# Computed formation energy and lattice parameter a for crystals of space group P6_222

The following table holds calculated formation energy and lattice parameter a for 17 crystals of space group P6_222. The unnamed code was used with PBEsol for all of them.

```
crystal  formation energy (eV/atom)  a (Å)
MoC2                           1.13  4.054
WAs2                           0.31  4.695
Al2Sn                          0.15  5.163
MoSn2                          0.10  5.178
WGe2                           0.05  4.791
TaAl2                         -0.05  4.974
NbAl2                         -0.12  4.978
Mg2Ni                         -0.15  5.144
VGe2                          -0.27  4.751
TaGe2                         -0.32  4.941
HfSn2                         -0.38  5.467
WSi2                          -0.38  4.577
NbGe2                         -0.45  4.942
CrSi2                         -0.47  4.366
MoSi2                         -0.58  4.575
GeO2                          -1.59  5.382
SiO2                          -2.84  5.080
```

There is no clear link between the lattice parameter a and the formation energy in this set. The highest formation energy in the table belongs to MoC2, at 1.13 eV/atom. The lowest belongs to SiO2, at -2.84 eV/atom. The series VGe2 -0.27 eV/atom, NbGe2 -0.45 eV/atom, TaGe2 -0.32 eV/atom replaces one element by the next one down the group. The formation energy shows no steady trend.